Computed substitution energy and density of states near the Fermi level of selected oxygen-doped crystals

The following values of the substitution energy and density of states near the Fermi level refer to 10 oxygen-doped crystals and were obtained from PBEsol calculations performed with VASP.

```
crystal    crystal structure                                                            defect  substitution energy (eV)  DOS within 0.4 eV of the Fermi level (states/eV per atom)
ZrHf3C2N2             I4/mmm                                         O-doped, cell of 32 atoms                    -1.540                                                      0.222
ZrHfN2                  Pmma                                         O-doped, cell of 32 atoms                    -1.466                                                      0.254
Zr2CN                   Pmmm  O-doped, +3% biaxial strain in the (100) plane, cell of 32 atoms                    -1.751                                                      0.271
Ta3CN2                    Cm                                         O-doped, cell of 36 atoms                    -1.476                                                      0.368
TiN                   I4/mmm  O-doped, −1% biaxial strain in the (001) plane, cell of 32 atoms                    -1.535                                                      0.383
HfTi5N6                 C2/m                                         O-doped, cell of 24 atoms                    -1.446                                                      0.406
TiMoN                   Imma                                         O-doped, cell of 30 atoms                    -1.261                                                      0.560
TaNbN                 P4/nmm                                         O-doped, cell of 24 atoms                    -1.121                                                      0.568
Ti8N5                  P-4m2                                         O-doped, cell of 26 atoms                    -1.488                                                      0.575
Ti3Zn3N                Fd-3m                                         O-doped, cell of 28 atoms                    -1.555                                                      0.703
```

At the upper end of the density of states near the Fermi level values stands O-doped Ti3Zn3N, with 0.703 states/eV per atom. At the lower end stands O-doped ZrHf3C2N2, with 0.222 states/eV per atom. Comparing the density of states near the Fermi level with the substitution energy across the table reveals no evident trend.

With almost equal density of states near the Fermi level, namely 0.568 states/eV per atom for O-doped TaNbN and 0.575 states/eV per atom for O-doped Ti8N5, the two crystals nevertheless show a clear difference in substitution energy: -1.121 eV and -1.488 eV. Separating the 3 crystals that contain zirconium from the others gives mean density of states near the Fermi level values of 0.249 states/eV per atom and 0.509 states/eV per atom respectively. The defects are neutral, and their energies refer to atoms exchanged with the pure elements.